For 10 crystals of space group Pmmm, we calculated the minimum optical phonon frequency and shear modulus with SevenNet-l3i5 in SevenNet, and the results are collected in the table below. The column of mean atomic masses follows from the composition alone and required no calculation.

\begin{tabular}{lrrr}
\hline
crystal & min. optical phonon at Γ (cm⁻¹) & mean atomic mass (u) & shear modulus (GPa) \\
\hline
Co3Ni7PdPt & 85.5 & 74 & 85 \\
Co3Pd3Si2 & 22.0 & 69 & 62 \\
Cd3CS & -57.7 & 76 & 11 \\
FeCoNi2 & 104.3 & 58 & 84 \\
Zn4Cu2AuPt & 58.2 & 98 & 23 \\
FeCoPd2 & 78.5 & 82 & 88 \\
Fe2CoCu & 77.8 & 59 & 57 \\
Fe3Ni7PdPt & 72.5 & 73 & 82 \\
Al8Co6CuPt & 59.2 & 52 & 60 \\
Co2AgIr & 62.5 & 104 & 74 \\
\hline
\end{tabular}

The minimum optical phonon frequency ranges from -57.7 cm⁻¹ for Cd3CS to 104.3 cm⁻¹ for FeCoNi2. Across the table, shear modulus and minimum optical phonon frequency broadly rise together. One departure from this trend involves Co3Pd3Si2 and Fe2CoCu: although the shear modulus of Co3Pd3Si2 is higher (62 GPa versus 57 GPa), its minimum optical phonon frequency, 22.0 cm⁻¹, is lower than that of Fe2CoCu, 77.8 cm⁻¹. Nor does the tendency hold for FeCoPd2 and FeCoNi2. Here the shear modulus of FeCoPd2, 88 GPa, is higher than the 84 GPa of FeCoNi2, but the corresponding minimum optical phonon frequency values are 78.5 cm⁻¹ and 104.3 cm⁻¹, so the minimum optical phonon frequency of FeCoPd2 is lower. Of the crystals in the table, 7 contain cobalt. Their mean minimum optical phonon frequency is 70.0 cm⁻¹, whereas that of the others is 24.3 cm⁻¹. Imaginary frequencies appear in the table as negative values. Their presence shows that the structure is dynamically unstable in the form considered. Some of these crystals exist only on paper, and calculations of this kind cannot tell whether all of them can be made.